Computed effective electron mass and band gap in single layers

The table lists 7 single layers with their effective electron mass and band gap, all calculated with PBE+D3(BJ) in VASP. Before these calculations, the structures had been relaxed with PBE.

<table>
<tr><th>crystal</th><th>electron mass (mₑ)</th><th>band gap (eV)</th></tr>
<tr><td>Al5Ga2InSe8</td><td>0.536</td><td>2.05</td></tr>
<tr><td>Al3GaSe4</td><td>0.483</td><td>2.01</td></tr>
<tr><td>Al2GaInSe4</td><td>0.469</td><td>2.02</td></tr>
<tr><td>In2SeS</td><td>0.213</td><td>1.57</td></tr>
<tr><td>AlGaIn2Se4</td><td>0.194</td><td>1.59</td></tr>
<tr><td>Ga2SeS</td><td>0.192</td><td>2.01</td></tr>
<tr><td>GaIn3Se4</td><td>0.173</td><td>1.42</td></tr>
</table>

Crystals with a larger effective electron mass mostly have a larger band gap as well, though not in every case. In2SeS and Ga2SeS go the other way. Although the effective electron mass of In2SeS is larger (0.213 mₑ versus 0.192 mₑ), its band gap of 1.57 eV is smaller than the 2.01 eV found for Ga2SeS.

The mean band gap is 1.92 eV for the 4 crystals that contain aluminium and 1.67 eV for those that do not. The band gap is largest for Al5Ga2InSe8 (2.05 eV) and smallest for GaIn3Se4 (1.42 eV).